The table below lists the work function and density of states near the Fermi level of 10 films that contain titanium, calculated with PBEsol in SIESTA. The structures used here come from an earlier relaxation with r2SCAN, a different method.

\begin{tabular}{lrrrr}
\hline
crystal & crystal structure & film & work function (eV) & DOS within 0.2 eV of the Fermi level (states/eV per atom) \\
\hline
TiNb2N3(010) & Cmcm & 7.6 Å & 3.34 & 0.5 \\
TiAlNi2(110) & Heusler & 8.2 Å & 3.99 & 0.7 \\
Ti2NbN3(001) & I4/mmm & 6.4 Å & 3.08 & 0.3 \\
Ti2CN(11-20) & R-3m & 4.5 Å & 3.59 & 0.4 \\
ZrTi2CN2(110) & I4mm & 6.6 Å & 2.89 & 0.3 \\
TiCu2AgW(110) & I4mm & 5.7 Å & 3.90 & 1.3 \\
Ti4Al3(0001) & P6\_3/m & 4.5 Å & 4.00 & 1.7 \\
TiV2C2(11-20) & R-3m & 8.8 Å & 3.29 & 0.6 \\
TiAl2Co(11-20) & R3m & 8.5 Å & 3.24 & 0.8 \\
HfTi3(0001) & P6\_3/mmc & 4.7 Å & 3.45 & 1.6 \\
\hline
\end{tabular}

Crystals with a higher density of states near the Fermi level mostly have a larger work function as well. Not every pair follows this. For TiAl2Co(11-20) and Ti2CN(11-20) the density of states near the Fermi level is 0.8 states/eV per atom and 0.4 states/eV per atom, and the work function is 3.24 eV and 3.59 eV, so TiAl2Co(11-20) has the higher density of states near the Fermi level but the smaller work function. Mean density of states near the Fermi level: 0.4 states/eV per atom for the 4 crystals that contain nitrogen, 1.1 states/eV per atom for all others.